For 11 crystals of space group R3m, the maximum zone-centre phonon frequency without LO shift and elastic constant C11 were calculated with PBEsol using the unnamed code, and the results are collected in the table below.

| crystal | max. phonon at Γ, no LO shift (cm⁻¹) | C11 (GPa) |
|---|---|---|
| MoSiC2 | 778.8 | 389.8 |
| Y2ScAlN4 | 637.5 | 341.8 |
| Ga2CO | 665.6 | 255.2 |
| ZrNbSn2O6 | 729.4 | 208.8 |
| Ga3In2P5 | 372.9 | 136.2 |
| InBAsP | 712.2 | 129.4 |
| ZrTiSi | 399.5 | 122.4 |
| AlGa3InAs5 | 363.2 | 120.9 |
| ZrTiGe | 284.6 | 119.6 |
| Zn2TeSe | 212.2 | 96.1 |
| Al2GaInSb4 | 319.0 | 89.7 |

MoSiC2 has the highest maximum zone-centre phonon frequency without LO shift in the table, at 778.8 cm⁻¹, whereas the lowest maximum zone-centre phonon frequency without LO shift belongs to Zn2TeSe, at 212.2 cm⁻¹. On the whole, the elastic constant C11 is higher where the maximum zone-centre phonon frequency without LO shift is higher. Compare ZrNbSn2O6 with Y2ScAlN4: ZrNbSn2O6 has the higher maximum zone-centre phonon frequency without LO shift (729.4 cm⁻¹ against 637.5 cm⁻¹) but the lower elastic constant C11 (208.8 GPa against 341.8 GPa).